This data set lists the minimum optical phonon frequency, mean nearest-neighbour distance and lattice parameter c of 8 crystals of the CdI2 type, all calculated with PBE in GPAW 26.7.0.

```
crystal  min. optical phonon at Γ (cm⁻¹)  mean nearest-neighbour distance (Å)  c (Å)
Nb2N                                 152                                 2.17   4.84
Cu2Ir                                 86                                 2.59   6.39
Al2Tl                                 17                                 2.96   7.70
BaSi2                                134                                 2.74   5.36
CaGe2                                142                                 2.73   4.99
Co2Ag                                 66                                 2.49   6.55
Ta2C                                 124                                 2.20   4.97
LiCu2                                 85                                 2.60   6.44
```

The minimum optical phonon frequency ranges from 17 cm⁻¹ for Al2Tl up to 152 cm⁻¹ for Nb2N. The minimum optical phonon frequencies and lattice parameters c in the table broadly move in opposite directions, so that a crystal with a higher minimum optical phonon frequency usually has a smaller lattice parameter c. Set against Ta2C, BaSi2 breaks the pattern: with 134 cm⁻¹ its minimum optical phonon frequency is higher than the 124 cm⁻¹ of Ta2C, but with 5.36 Å its lattice parameter c is larger than the 4.97 Å of Ta2C.